**Calculated substitution energy and density of states near the Fermi level of point defects in crystals that contain palladium**

For 7 point defects in crystals that contain palladium I computed the substitution energy and density of states near the Fermi level with PBEsol in Quantum ESPRESSO 7.5. The table gives the results.

| crystal | crystal structure | defect | substitution energy (eV) | DOS within 0.4 eV of the Fermi level (states/eV per atom) |
|---|---|---|---|---|
| Pd2SiGe | Pmc2_1 | Al-doped, cell of 32 atoms | −0.57 | 0.3 |
| PdSe2 | Pa-3 | Pt-doped, cell of 24 atoms | 0.16 | 0.6 |
| PdPtTe4 | P-3m1 | S-doped, cell of 24 atoms | 0.31 | 0.4 |
| In3Au2Pd | Cmmm | Pt-doped, cell of 36 atoms | 0.33 | 0.4 |
| PdIrGe | P4/nmm | Ru-doped, cell of 24 atoms | 0.45 | 0.7 |
| SrPd2 | cubic Laves | Ag-doped, cell of 24 atoms | 0.49 | 0.4 |
| CoPdSi4 | P4/mmm | Au-doped, cell of 24 atoms | 1.40 | 0.2 |

The substitution energy ranges from −0.57 eV for Al-doped Pd2SiGe to 1.40 eV for Au-doped CoPdSi4. Knowing the density of states near the Fermi level of a crystal here says little about its substitution energy.